Calculated bulk modulus, elastic constant C11 and lattice parameter a for 15 crystals of space group P-3m1. Method: rev-vdW-DF2. Code: CP2K.

| crystal | bulk modulus (GPa) | C11 (GPa) | a (Å) |
|---|---|---|---|
| Sc2AlN3 | 214.85 | 434.9 | 3.0929 |
| WSeS | 55.22 | 216.7 | 3.2431 |
| MoSeS | 52.98 | 193.8 | 3.2563 |
| PtSnS4 | 43.49 | 158.5 | 3.6506 |
| Cd2Bi2Se5 | 42.95 | 86.2 | 4.1618 |
| TiSeS | 42.25 | 134.0 | 3.4114 |
| HfSnS4 | 40.11 | 136.0 | 3.6748 |
| Sr2Bi2Se5 | 39.05 | 79.9 | 4.3284 |
| Ba2Bi2Se5 | 38.01 | 71.7 | 4.4518 |
| HfSeS | 37.39 | 133.0 | 3.6844 |
| BaMg2Sb2 | 36.39 | 68.7 | 4.8424 |
| SnSeS | 34.97 | 105.6 | 3.8287 |
| CdBi4Te7 | 33.84 | 65.9 | 4.4685 |
| HfSnSe4 | 33.35 | 109.8 | 3.8277 |
| Sc4GeTe7 | 32.57 | 79.0 | 4.1510 |

For elastic constant C11, Sc2AlN3 is at the top with 434.9 GPa and CdBi4Te7 at the bottom with 65.9 GPa. Elastic constant C11 and lattice parameter a tend to move in opposite directions here. There are exceptions. PtSnS4 is an exception with respect to TiSeS. Its elastic constant C11 is higher (158.5 GPa against 134.0 GPa), but its lattice parameter a is larger (3.6506 Å against 3.4114 Å). Split the table. The 4 crystals that contain bismuth have a mean elastic constant C11 of 75.9 GPa. The remaining ones have 160.9 GPa.